### Calculated surface energy, work function and density of states near the Fermi level of films with (10-10) faces

This table holds calculated surface energy, work function and density of states near the Fermi level for 9 films with (10-10) faces. The calculations used PBEsol as implemented in Quantum ESPRESSO.

```
crystal          crystal structure    film  surface energy (J/m²)  work function (eV)  DOS within 0.2 eV of the Fermi level (states/eV per atom)
Ta2NbN3(10-10)               P-62c  13.5 Å                   3.46               4.554                                                       0.38
RuRe(10-10)                   R-3m   4.7 Å                   3.25               4.872                                                       0.87
CoNi(10-10)                   R-3m   4.2 Å                   2.78               4.776                                                       1.38
WMoSi2(10-10)                P-3m1   8.1 Å                   2.37               4.678                                                       0.65
NiRuSi(10-10)                P-62m   5.8 Å                   2.37               5.097                                                       1.09
V2N3(10-10)                  P-3m1   7.2 Å                   2.37               3.756                                                       0.38
CaNi2Si(10-10)            P6_3/mmc   6.8 Å                   1.86               3.482                                                       0.72
YMg2(10-10)               P6_3/mmc  15.6 Å                   0.96               3.394                                                       1.16
Li2Mg3Au(10-10)              P-3m1  12.0 Å                   0.90               3.258                                                       0.42
```

Li2Mg3Au(10-10) sits at the bottom in surface energy with 0.90 J/m². Ta2NbN3(10-10) sits at the top with 3.46 J/m². Where the work function is larger, the surface energy is usually higher too. NiRuSi(10-10) has a larger work function than Ta2NbN3(10-10) (5.097 eV against 4.554 eV). Its surface energy is nevertheless lower: 2.37 J/m² against 3.46 J/m².